Listed below are 15 crystals that contain titanium together with their band gaps. These values were obtained from calculations with B3LYP performed in VASP. Before these calculations, the structures were relaxed with r2SCAN. Unlike the other columns, the mean atomic mass was derived from the formula of each crystal rather than calculated.

```
crystal,mean atomic mass (u),band gap (eV)
TiPbSO2 (P4/mmm),63.8,1.210
Sr2TiO4 (I4/mmm),41.0,3.788
TiSi3O8 (Pmmm),21.7,2.986
Hf2TiMoO8 (Pmm2),52.4,2.513
BaZrTi2O7 (Imma),39.7,4.246
Ba3Sr5Ti8O24 (P4/mmm),40.4,3.518
TiPbN2 (P4/nmm),70.8,1.400
TiSiC2 (Pmc2_1),25.0,1.787
TiSnF6 (Fm-3m),35.1,4.079
ZrTi3O8 (Immm),30.2,3.759
Sr2ZrTiO6 (P4mm),41.0,4.343
Ti2GeSnO8 (P3),34.6,5.615
Ba3HfTi2O9 (Pmm2),55.3,3.914
CaTiMoO6 (P312),31.1,4.324
CaTiSO2 (P4/mmm),30.4,2.478
```

Ordering the crystals by band gap did not bring their mean atomic mass into any evident pattern. For Hf2TiMoO8 and CaTiSO2, the band gap nearly coincided (2.513 eV against 2.478 eV), but the mean atomic mass did not (52.4 u against 30.4 u). Among these crystals, TiPbSO2 had the smallest band gap (1.210 eV) and Ti2GeSnO8 the largest (5.615 eV). For the rest of the table the mean band gap was 2.422 eV, whereas for the 12 crystals that contain oxygen it was 3.558 eV.